The table lists the density, mean nearest-neighbour distance and formation energy of 7 crystals that contain rhenium. All values were calculated with rVV10 in the unnamed plane-wave code.

```
crystal      structure  density (g/cm³)  mean nearest-neighbour distance (Å)  formation energy (eV/atom)
ReWSeS3           P3m1             7.88                                2.455                       -0.53
ReW2SnS8          P3m1             6.51                                2.482                       -0.52
ReMo3TeS7         P3m1             5.95                                2.464                       -0.73
ReW3Te4Se4        P3m1             9.04                                2.640                       -0.10
Ta2Re2Te7Se       P3m1             8.80                                2.757                       -0.02
ReMoSe3S          P3m1             7.53                                2.524                       -0.39
Nb3ReSe8            Cm             6.82                                2.596                       -0.70
```

There is a broad trend in the table. A higher formation energy tends to go with a higher density, though not in every case. Not every crystal fits. ReW2SnS8 has the higher formation energy (-0.52 eV/atom, against -0.53 eV/atom for ReWSeS3) but the lower density (6.51 g/cm³, against 7.88 g/cm³). The density is highest for ReW3Te4Se4, at 9.04 g/cm³, and lowest for ReMo3TeS7, at 5.95 g/cm³. The mean density is 6.97 g/cm³ for the 4 crystals that contain sulfur and 8.22 g/cm³ for all others.